### Formation energy, minimum optical phonon frequency and effective electron mass across a set of crystals that contain potassium

For this report, 9 crystals that contain potassium were studied. Their formation energy, minimum optical phonon frequency and effective electron mass, as calculated with AM05 in SIESTA 5.4.2, are shown in the table.

| crystal | structure | formation energy (eV/atom) | min. optical phonon at Γ (cm⁻¹) | electron mass (mₑ) |
|---|---|---|---|---|
| K2TaSbO6 | Fm-3m | -2.0772 | 131.03 | 0.3 |
| KLaBrN | R3m | -1.4650 | 71.37 | 0.4 |
| CsK2P | Heusler | -0.2666 | 67.34 | 0.2 |
| KMgScN2 | P-4m2 | -0.9606 | 55.04 | 0.4 |
| KCaIBr2 | Pmma | -2.0386 | -42.36 | 0.4 |
| KBaI2Br | P4/mmm | -1.8783 | -52.24 | 0.4 |
| KTiBiO4 | P4/nmm | -2.1778 | -141.93 | 0.8 |
| KCaZrTaO6 | F-43m | -3.0883 | -176.86 | 0.4 |
| KCaZrNbO6 | F-43m | -3.0065 | -181.97 | 0.5 |

- The highest minimum optical phonon frequency is found for K2TaSbO6 and the lowest for KCaZrNbO6, with values of 131.03 cm⁻¹ and -181.97 cm⁻¹.
- The effective electron mass and the minimum optical phonon frequency tend to move in opposite directions, so a larger effective electron mass usually comes with a lower minimum optical phonon frequency.
- An exception is K2TaSbO6: its effective electron mass is larger than that of CsK2P (0.3 mₑ against 0.2 mₑ), yet its minimum optical phonon frequency is higher (131.03 cm⁻¹ against 67.34 cm⁻¹).
- A mean minimum optical phonon frequency of -133.73 cm⁻¹ is found for the 3 crystals that contain calcium, while the other crystals have a mean of 21.77 cm⁻¹.

The table uses negative numbers to mark imaginary phonon frequencies. When such a frequency appears, the structure cannot be stable in this form.